## Ionisation energy, minimum direct gap, mean nearest-neighbour distance and electron affinity for a set of films with (010) faces that contain oxygen

For 15 films with (010) faces that contain oxygen, we calculated the ionisation energy, minimum direct gap, mean nearest-neighbour distance and electron affinity with PBEsol, using VASP 6.6.1. The results are collected in the table.

| crystal | crystal structure | film | ionisation energy (eV) | minimum direct gap (eV) | mean nearest-neighbour distance (Å) | electron affinity (eV) |
|---|---|---|---|---|---|---|
| TiSiO4(010) | Cmmm | 9.4 Å | 7.386 | 0.55 | 1.821 | 6.83 |
| ScIn2Cu3O6(010) | C2/m | 4.9 Å | 4.648 | 0.83 | 1.873 | 3.88 |
| TiGeO4(010) | Cmmm | 12.9 Å | 7.800 | 1.34 | 1.865 | 6.46 |
| KAgO2(010) | P2_1/c | 3.7 Å | 3.893 | 1.60 | 2.119 | 2.60 |
| NbGaO4(010) | Cmmm | 10.0 Å | 7.248 | 1.67 | 1.949 | 5.58 |
| Li2AlGaO4(010) | C2/m | 4.3 Å | 5.372 | 2.03 | 1.868 | 3.34 |
| Pb3C3S2O7(010) | – | 8 Å, S at the surface | 5.631 | 2.22 | 1.581 | 3.42 |
| BaSnO2(010) | P2_1/c | 5.5 Å | 3.514 | 2.63 | 2.183 | 0.96 |
| ScTaO4(010) | P-1 | 5.1 Å | 3.902 | 2.68 | 1.938 | 1.22 |
| ScOF(010) | P2_1/c | 7.7 Å | 3.888 | 2.73 | 1.996 | 1.15 |
| Mg4ZnO5(010) | Immm | 8.4 Å | 4.984 | 2.78 | 2.096 | 2.20 |
| LaY2ScO6(010) | – | 8 Å, Sc at the surface | 4.907 | 3.04 | 2.094 | 2.06 |
| CaSc2ZrO6(010) | P2_1/c | 5.1 Å | 5.168 | 3.44 | 1.982 | 1.74 |
| LiBeBO3(010) | P-1 | 7.9 Å | 6.106 | 4.70 | 1.491 | 1.57 |
| ZrO2(010) | Pnma | 4.0 Å | 7.385 | 4.76 | 1.958 | 2.68 |

On the whole, the mean nearest-neighbour distance falls as the ionisation energy rises: where the ionisation energy is higher, the mean nearest-neighbour distance is mostly smaller. One exception is ZrO2(010), whose ionisation energy of 7.385 eV is higher than the 5.372 eV of Li2AlGaO4(010), whilst its mean nearest-neighbour distance, 1.958 Å, is larger than 1.868 Å. The largest mean nearest-neighbour distance in the table belongs to BaSnO2(010) and the smallest mean nearest-neighbour distance to LiBeBO3(010).